### Calculated formation energy and elastic constant C12 for crystals that contain lanthanum

The data cover 9 crystals that contain lanthanum. For each one the table gives the formation energy and elastic constant C12. We calculated them with MACE-MPA-0, using MACE.

| crystal | formation energy (eV/atom) | C12 (GPa) |
|---|---|---|
| LaNi3B2 (P6/mmm) | -0.3670 | 86.3 |
| LaAlO3 (cubic perovskite) | -3.4590 | 133.6 |
| LaTaGe2O8 (I-4m2) | -2.4614 | 59.5 |
| LaTaSi2O8 (I-4m2) | -3.0180 | 57.0 |
| KLaTi2O6 (Fm-3m) | -3.1466 | 108.4 |
| LaTiSO6 (P312) | -2.3846 | 106.8 |
| La2AsO2 (I4/mmm) | -2.7884 | 88.4 |
| LaRu2SbO6 (R3) | -1.6634 | 168.0 |
| La4ZrHf2O12 (R-3) | -3.6515 | 131.8 |

The elastic constant C12 is highest for LaRu2SbO6 and lowest for LaTaSi2O8. The values are 168.0 GPa and 57.0 GPa. The elastic constant C12 does not follow the formation energy in any clear way in these data. Some of these crystals exist only on paper. The calculations do not show which ones can be made.